## Results for crystals of four elements: minimum optical phonon frequency, elastic constant C44 and bulk modulus

The unnamed code was used with PBE to calculate the minimum optical phonon frequency, elastic constant C44 and bulk modulus of 9 crystals of four elements. The table gives the results.

<table>
<tr><th>crystal</th><th>structure</th><th>min. optical phonon at Γ (cm⁻¹)</th><th>C44 (GPa)</th><th>bulk modulus (GPa)</th></tr>
<tr><td>Li2TaSbO6</td><td>R3</td><td>154.6</td><td>117</td><td>135.7</td></tr>
<tr><td>LaSc2GaO6</td><td>R3</td><td>112.2</td><td>60</td><td>147.9</td></tr>
<tr><td>TiNbAlC</td><td>P6_3mc</td><td>86.0</td><td>125</td><td>158.9</td></tr>
<tr><td>TiZnSeC</td><td>R3m</td><td>81.4</td><td>14</td><td>54.2</td></tr>
<tr><td>AlCuSeS</td><td>R3m</td><td>55.2</td><td>15</td><td>35.1</td></tr>
<tr><td>Mg4SiSn3P8</td><td>P3m1</td><td>54.5</td><td>18</td><td>53.3</td></tr>
<tr><td>K4ZnSbAs</td><td>R3m</td><td>29.8</td><td>3</td><td>13.6</td></tr>
<tr><td>Sr2NbAlO6</td><td>P4/mmm</td><td>-35.7</td><td>106</td><td>163.2</td></tr>
<tr><td>RbKCu2O3</td><td>R-3m</td><td>-137.4</td><td>2</td><td>20.9</td></tr>
</table>

Crystals with a higher elastic constant C44 mostly have a higher bulk modulus as well. Li2TaSbO6 and LaSc2GaO6 break the tendency. With 117 GPa, the elastic constant C44 of Li2TaSbO6 is higher than the 60 GPa of LaSc2GaO6. Its bulk modulus, 135.7 GPa, is lower than the 147.9 GPa of LaSc2GaO6. In the table, negative phonon frequencies stand for imaginary ones. An imaginary frequency means the structure is not stable in this form.